**Calculated transverse speed of sound and formation energy for crystals that contain lead**

The table lists transverse speed of sound and formation energy for 16 crystals that contain lead, all calculated at the PET-OMat-S level with UPET.

```json
[
  {"crystal": "Cs2SnPbCl6", "structure": "P4/mmm", "transverse speed of sound (km/s)": 1.6, "formation energy (eV/atom)": -1.66},
  {"crystal": "BaPbS2", "structure": "P2_1/c", "transverse speed of sound (km/s)": 1.7, "formation energy (eV/atom)": -1.33},
  {"crystal": "Ba4SnPb3S8", "structure": "P1", "transverse speed of sound (km/s)": 1.7, "formation energy (eV/atom)": -1.32},
  {"crystal": "Cs4SnPb3I12", "structure": "Pm", "transverse speed of sound (km/s)": 1.0, "formation energy (eV/atom)": -1.16},
  {"crystal": "MgPb2Te2Se", "structure": "I4/mmm", "transverse speed of sound (km/s)": 1.8, "formation energy (eV/atom)": -0.56},
  {"crystal": "LaPbBi2", "structure": "P4/mmm", "transverse speed of sound (km/s)": 1.3, "formation energy (eV/atom)": -0.53},
  {"crystal": "LiPb", "structure": "CsCl type", "transverse speed of sound (km/s)": 1.5, "formation energy (eV/atom)": -0.29},
  {"crystal": "KPbBi", "structure": "Imma", "transverse speed of sound (km/s)": 0.8, "formation energy (eV/atom)": -0.26},
  {"crystal": "Rh4PbAs", "structure": "R-3m", "transverse speed of sound (km/s)": 1.6, "formation energy (eV/atom)": -0.05},
  {"crystal": "ZnPbSbP", "structure": "Pmm2", "transverse speed of sound (km/s)": 1.8, "formation energy (eV/atom)": 0.06},
  {"crystal": "Ge7Pb", "structure": "Pmm2", "transverse speed of sound (km/s)": 2.4, "formation energy (eV/atom)": 0.09},
  {"crystal": "Ge3Pb", "structure": "C2/m", "transverse speed of sound (km/s)": 1.9, "formation energy (eV/atom)": 0.18},
  {"crystal": "Fe3GePb2", "structure": "P-6m2", "transverse speed of sound (km/s)": 1.9, "formation energy (eV/atom)": 0.22},
  {"crystal": "Si4Pb", "structure": "R3m", "transverse speed of sound (km/s)": 2.8, "formation energy (eV/atom)": 0.28},
  {"crystal": "Si5SnPbC5", "structure": "P3", "transverse speed of sound (km/s)": 4.4, "formation energy (eV/atom)": 0.36},
  {"crystal": "Si3Ge2SnPb2C4", "structure": "P1", "transverse speed of sound (km/s)": 2.3, "formation energy (eV/atom)": 0.63}
]
```

At 4.4 km/s, the transverse speed of sound of Si5SnPbC5 is the highest in the set, while KPbBi sits at the bottom with 0.8 km/s. Broadly, where the transverse speed of sound is higher, the formation energy is higher too. Not every pair fits. BaPbS2 has 1.7 km/s for the transverse speed of sound and KPbBi has 0.8 km/s, but the formation energy of BaPbS2 (−1.33 eV/atom) is lower than that of KPbBi (−0.26 eV/atom). Splitting the table, the 3 crystals that contain silicon give a mean transverse speed of sound of 3.2 km/s, and the remaining ones 1.6 km/s.